This table contains 15 films that contain thorium together with their mean nearest-neighbour distance, density of states near the Fermi level and surface energy, each calculated with r2SCAN as implemented in the unnamed code.

| crystal | crystal structure | film | mean nearest-neighbour distance (Å) | DOS within 0.2 eV of the Fermi level (states/eV per atom) | surface energy (J/m²) |
|---|---|---|---|---|---|
| Th3Na(111) | Cu3Au type | 5.7 Å | 3.364 | 1.5 | 0.817 |
| ThSbTe(100) | P4/nmm | 6.6 Å | 3.143 | 0.4 | 0.838 |
| ThBi2(100) | P4/nmm | 11.3 Å | 3.210 | 0.5 | 0.920 |
| ThCd2(11-20) | P6/mmm | 7.5 Å | 3.090 | 1.1 | 1.065 |
| ThSb2(100) | P4/nmm | 6.5 Å | 3.124 | 0.8 | 1.104 |
| ThGe2(100) | Cmmm | 6.0 Å | 2.758 | 0.9 | 1.108 |
| ThNi2P2(100) | P4/nmm | 4.1 Å | 2.347 | 0.4 | 1.164 |
| ThPd(001) | Pnma | 5.8 Å | 2.825 | 1.4 | 1.428 |
| ThInNi(10-10) | P-62m | 12.5 Å | 2.771 | 0.7 | 1.479 |
| ThAlRh(10-10) | P-62m | 12.3 Å | 2.729 | 0.6 | 1.535 |
| Th3Si2(101) | P4/mbm | 5.4 Å | 2.768 | 1.1 | 1.562 |
| ThPd2Si2(100) | I4/mmm | 6.3 Å | 2.554 | 0.6 | 1.754 |
| ThB6(311) | Pm-3m | 6.2 Å | 1.812 | 0.3 | 2.244 |
| ThWB4(010) | Cmmm | 14.4 Å | 2.049 | 0.3 | 2.329 |
| ThB12(001) | Fm-3m | 7.6 Å | 1.763 | 0.4 | 3.659 |

With some exceptions, the crystals with a higher surface energy are those with a smaller mean nearest-neighbour distance. An exception is Th3Si2(101): its surface energy is higher than that of ThNi2P2(100) (1.562 J/m² against 1.164 J/m²), yet its mean nearest-neighbour distance is larger (2.768 Å against 2.347 Å).